The band gaps of 12 crystals of three elements were obtained from PBE calculations performed with GPAW and are collected in the table. Structural relaxation had been performed with r2SCAN before the calculations reported here. The mean atomic mass is not a result of the calculations but follows directly from the chemical formula.

```
crystal	structure	band gap (eV)	mean atomic mass (u)
AgSbO3	R-3	0.188	55.5
SnPb5Se6	C2/m	0.204	135.7
GeSn2C	P-4m2	0.000	80.5
In2SbP	P3m1	0.000	95.6
Al2SiO5	C2/c	6.010	20.3
SnSiO4	Pmma	2.282	35.1
CsSnBr3	cubic perovskite	0.448	98.3
WSiGe	Ibam	0.000	94.9
KBrO3	R3m	3.700	33.4
Cs4As3Cl3	Cm	0.455	86.3
ZrGeO4	Cmmm	1.395	38.0
TlMo6Se8	R-3	0.000	94.1
```

A higher mean atomic mass is, in most cases, accompanied by a smaller band gap. A departure from this tendency is seen for CsSnBr3 and GeSn2C. Although the mean atomic mass of CsSnBr3 (98.3 u) is higher than that of GeSn2C (80.5 u), its band gap is larger, at 0.448 eV against 0.000 eV. The 5 crystals that contain oxygen have a mean band gap of 2.715 eV, while the mean for the others is 0.158 eV.

It is known that PBE usually underestimates band gaps relative to measurement.